The density of states near the Fermi level and density of crystals of space group Pmm2 from calculation

The table that follows gives calculated values of density of states near the Fermi level and density for 13 crystals of space group Pmm2. All calculations were run in SIESTA 5.4.2 with vdW-DF-cx.

| crystal | DOS within 0.2 eV of the Fermi level (states/eV per atom) | density (g/cm³) |
|---|---|---|
| CuAg2Sn | 0.27 | 9.6 |
| Cu3Ag3Sn2 | 0.28 | 9.4 |
| AlCu6Sn | 0.28 | 8.3 |
| CuAu2Sn | 0.29 | 13.6 |
| Cu3Ag3Bi2 | 0.38 | 10.7 |
| Ti2TaMoSi4 | 0.44 | 6.7 |
| Ti2NbMoSi4 | 0.49 | 5.5 |
| TiNbN2 | 0.61 | 6.9 |
| Ta5NbPtIr | 0.71 | 17.0 |
| Hf3Zn | 0.89 | 12.6 |
| NbPtIrW5 | 1.04 | 18.4 |
| La2ScTa | 1.33 | 8.2 |
| La2ScNb | 1.39 | 6.7 |

The highest density in the table, 18.4 g/cm³, belongs to NbPtIrW5, whereas Ti2NbMoSi4 has the lowest, 5.5 g/cm³. Across these crystals, density of states near the Fermi level and density appear to vary independently of one another. Splitting the table, one finds a mean density of 6.4 g/cm³ among the 3 crystals that contain titanium and of 11.4 g/cm³ among the others.

It should be kept in mind that calculations like these cannot tell whether all of the crystals can be made. Several exist only on paper.